**Computed Debye temperature, lattice parameter a and elastic constant C11 across crystals with the rock-salt structure**

For 12 crystals with the rock-salt structure, the table gives the Debye temperature, lattice parameter a and elastic constant C11. These are calculated values, obtained with PET-OMat-S in UPET.

| crystal | elastic Debye temperature (K) | a (Å) | C11 (GPa) |
|---|---|---|---|
| MgS | 556.7 | 5.226 | 136 |
| YP | 415.4 | 5.672 | 193 |
| YBi | 192.4 | 6.340 | 120 |
| NaBr | 212.0 | 6.037 | 40 |
| PbBi | 121.4 | 6.512 | 98 |
| LiH | 1135.2 | 3.996 | 83 |
| ZrB | 420.4 | 4.905 | 346 |
| NiH | 499.2 | 3.713 | 274 |
| SnSb | 207.4 | 6.179 | 124 |
| CrN | 745.9 | 4.128 | 453 |
| HfP | 350.4 | 5.236 | 343 |
| HfAs | 267.8 | 5.419 | 302 |

The Debye temperature spans a range from 121.4 K for PbBi up to 1135.2 K for LiH, which mark the lowest and highest values in the set. There is a general tendency for a higher Debye temperature to go with a smaller lattice parameter a. Do not expect it to hold for every pair. There are exceptions, CrN among them. Its Debye temperature (745.9 K) is higher than that of NiH (499.2 K), while its lattice parameter a (4.128 Å) is larger than that of NiH (3.713 Å).